The table below gives the calculated density and volume per atom of 15 crystals of space group C2/m, obtained with PET-OMat-S+D3(BJ) in UPET 0.3.1. Unlike the other columns, the mean atomic mass comes straight from the formula rather than from the calculations.

```
crystal       mean atomic mass (u)  density (g/cm³)  volume per atom (Å³)
AlCl3                           33             2.49                22.267
Y2Si2O7                         31             3.99                13.095
ScAuCl4                         64             4.04                26.319
LiNbO3                          30             4.08                12.041
NaCrO2                          27             4.25                10.443
Ga3SeS2                         59             4.32                22.555
Sr6ZnRu2O12                     47             5.58                13.974
Sb2Te2S                        106             6.00                29.401
ZrHfN2Cl2                       61             6.01                16.972
As2Te2Se                        97             6.24                25.750
Sb6Te7Se2                      119             6.46                30.553
BiSbTe2S                       124             6.86                29.922
BiSbSe3                        114             6.88                27.404
Bi2Sb4Te6Se3                   127             6.88                30.673
HfPtS4                          84             6.93                20.042
```

HfPtS4 has the highest density in the table (6.93 g/cm³), and AlCl3 the lowest density (2.49 g/cm³). The mean atomic mass generally follows the density: where one is higher, the other is usually higher. Not every pair fits. HfPtS4 has a density of 6.93 g/cm³ and Sb6Te7Se2 one of 6.46 g/cm³, yet the mean atomic mass of HfPtS4 (84 u) is lower than that of Sb6Te7Se2 (119 u). With a volume per atom of 30.553 Å³ against 20.042 Å³ for HfPtS4, Sb6Te7Se2 ends up less dense even though its atoms are heavier. NaCrO2 and AlCl3 are a further exception: NaCrO2 has the higher density (4.25 g/cm³ against 2.49 g/cm³), yet its mean atomic mass is lower (27 u against 33 u). AlCl3 is less dense than NaCrO2 despite its heavier atoms, because they take up more room (22.267 Å³ per atom against 10.443 Å³). Sb2Te2S and ZrHfN2Cl2 are close in density, 6.00 g/cm³ against 6.01 g/cm³, but not in mean atomic mass, 106 u against 61 u. Averaged over the 3 crystals that contain bismuth, the density is 6.87 g/cm³. For the others it is 5.03 g/cm³. Calculations of this kind do not show whether all of these crystals can be made, and some exist only on paper.